Sheets that contain tellurium: mean nearest-neighbour distance and band gap

We consider here 10 sheets that contain tellurium, whose mean nearest-neighbour distance and band gap were computed with PBEsol in the unnamed code and are listed in the table that follows.

```
crystal     mean nearest-neighbour distance (Å)  band gap (eV)
LaNdTe6                                   3.137           0.00
BiSbTe2S                                  2.927           0.75
ZrTe2I2                                   2.840           0.99
Hf4Te3SeS4                                2.618           0.00
ZrTiTeSe3                                 2.605           0.00
Hf2TeSeS2                                 2.600           0.00
TiW2Te3Se3                                2.592           0.00
W2MoTe3Se3                                2.586           1.42
Nb3Te2SeS3                                2.541           0.00
VCr2Te4Se2                                2.522           0.00
```

Within this table, the mean nearest-neighbour distance and the band gap show no clear relation to one another. The extremes of mean nearest-neighbour distance are found in LaNdTe6 (3.137 Å) and VCr2Te4Se2 (2.522 Å). A similar mean nearest-neighbour distance does not guarantee a similar band gap: Hf2TeSeS2 (2.600 Å) and W2MoTe3Se3 (2.586 Å) have band gaps of 0.00 eV and 1.42 eV respectively.